Minimum direct gap, effective hole mass and effective electron mass for a set of crystals of space group R3m

We computed the minimum direct gap, effective hole mass and effective electron mass of 14 crystals of space group R3m with mBJ in VASP. The values are listed below. The crystal structures used here had been relaxed beforehand with r2SCAN.

| crystal | minimum direct gap (eV) | hole mass (mₑ) | electron mass (mₑ) |
|---|---|---|---|
| InAlSb2 | 0.998 | 0.15 | 0.076 |
| RbGeI3 | 1.143 | 0.16 | 0.280 |
| InCdSbS | 0.611 | 0.18 | 0.130 |
| NaGeI3 | 1.394 | 0.23 | 0.286 |
| Al4As3P | 2.819 | 0.35 | 0.359 |
| Zn3CdSeS3 | 2.993 | 0.58 | 0.248 |
| ZnCd4Se2S3 | 1.959 | 0.58 | 0.219 |
| Zn3BeSeS3 | 3.733 | 0.59 | 0.337 |
| ZrSiC2 | 1.558 | 0.78 | 0.549 |
| Zn4CdS5 | 3.094 | 0.81 | 0.289 |
| Na3SbSeS3 | 2.647 | 1.20 | 1.126 |
| Mg2Zn2CdO5 | 1.980 | 1.33 | 0.521 |
| MgScGaO4 | 5.428 | 1.68 | 0.559 |
| ScZnInO4 | 3.349 | 2.13 | 0.400 |

Looking down the table, one sees that the effective electron mass mostly follows the effective hole mass: crystals with a larger effective hole mass usually have a larger effective electron mass. The trend does not hold for ScZnInO4 and Na3SbSeS3. Although ScZnInO4 has the larger effective hole mass of the two (2.13 mₑ against 1.20 mₑ), its effective electron mass is smaller than that of Na3SbSeS3 (0.400 mₑ against 1.126 mₑ). Here, too, the tendency does not hold for ZnCd4Se2S3 compared with NaGeI3. With 0.58 mₑ, ZnCd4Se2S3 has the larger effective hole mass of the two (against 0.23 mₑ for NaGeI3), but its effective electron mass, 0.219 mₑ, is smaller than that of NaGeI3, 0.286 mₑ. If the table is split into the 3 crystals that contain indium and the others, the mean effective electron mass is 0.202 mₑ for the first group and 0.434 mₑ for the second.